For 10 crystals of space group Cmmm that contain sulfur, the density of states near the Fermi level and formation energy were determined by calculation. The method was PBEsol and the code was VASP 6.6.1. The mean atomic mass requires no calculation, as it is fixed by the chemical formula.

| crystal | mean atomic mass (u) | DOS within 0.2 eV of the Fermi level (states/eV per atom) | formation energy (eV/atom) |
|---|---|---|---|
| TaSO | 76 | 0.489 | -1.75 |
| NbSO | 47 | 0.510 | -1.74 |
| VSO | 33 | 0.539 | -1.57 |
| TiTaS4 | 60 | 0.479 | -1.10 |
| W2S3O3 | 64 | 0.290 | -1.09 |
| MoSO4 | 32 | 0.415 | -1.05 |
| HfMoS4 | 67 | 0.718 | -0.92 |
| SrCd2S3 | 68 | 0.150 | -0.84 |
| Ta2S5 | 75 | 0.530 | -0.65 |
| AlAsS4 | 38 | 0.484 | -0.24 |

- The highest formation energy in the table belongs to AlAsS4 (-0.24 eV/atom), and the lowest to TaSO (-1.75 eV/atom).
- No clear relationship between the density of states near the Fermi level and the formation energy emerges from this table.
- For TaSO and AlAsS4, the density of states near the Fermi level differs only slightly (0.489 states/eV per atom versus 0.484 states/eV per atom), while the formation energy differs clearly (-1.75 eV/atom versus -0.24 eV/atom).
- The formation energy declines consistently through VSO -1.57 eV/atom, NbSO -1.74 eV/atom, TaSO -1.75 eV/atom, a sequence in which only one element changes, down a single group.